The table lists 16 point defects in crystals that contain silver together with their change in volume per atom and distance to the site's neighbours, as calculated with PET-OMAD-S in UPET.

\begin{tabular}{lrrrr}
\hline
crystal & crystal structure & defect & change in volume (\%) & mean distance to neighbours (Å) \\
\hline
LiTa2AgO6 & R3 & Pb-doped, cell of 40 atoms & 3.69 & 2.5379 \\
Ba2Ag2BiP & P-6m2 & 5.56\% Cs & 0.83 & 3.6303 \\
AlAg2BS4 & I-4 & Ga-doped, cell of 40 atoms & 2.69 & 2.2617 \\
CuAg2Pd3Sn2 & Pmm2 & 12.5\% As & -0.64 & 2.8039 \\
Lu2TlAg & Heusler & 25\% Au & -0.30 & 3.0924 \\
AlCu3Ag4 & Pmm2 & 25\% Cd & 2.36 & 2.8230 \\
AgPTeS & Cc & 12.5\% As & -2.06 & 2.3511 \\
AgPt & WC type & 12.5\% Ni & -1.71 & 2.7688 \\
Cu3Ag3Sn2 & Pm & 12.5\% In & -0.30 & 2.8701 \\
AgAu2Pd & P2/m & 6.25\% Mg & -0.11 & 2.8241 \\
SrAgAs & P6\_3/mmc & 25\% Cd & 2.67 & 2.6109 \\
InAg3 & Cu3Au type & Mg-doped, cell of 32 atoms & 0.45 & 2.9433 \\
Y2CoAgBi2 & R3m & Zr-doped, cell of 24 atoms & -0.93 & 2.3382 \\
Ga3AgAs2Se2 & P-4m2 & Ca-doped, cell of 32 atoms & 2.09 & 2.7772 \\
Ag2F & CdI2 type & 11.1\% C & -0.08 & 2.2476 \\
CuAg5Sn2 & Pm & 10\% Au, +0.8\% biaxial strain in the (001) plane & 0.04 & 2.9179 \\
\hline
\end{tabular}

We see no clear relation between the change in volume per atom and the distance to the site's neighbours in this table. Ba2Ag2BiP with 5.56% Cs comes out on top for distance to the site's neighbours with 3.6303 Å, while Ag2F with 11.1% C sits at the bottom with 2.2476 Å.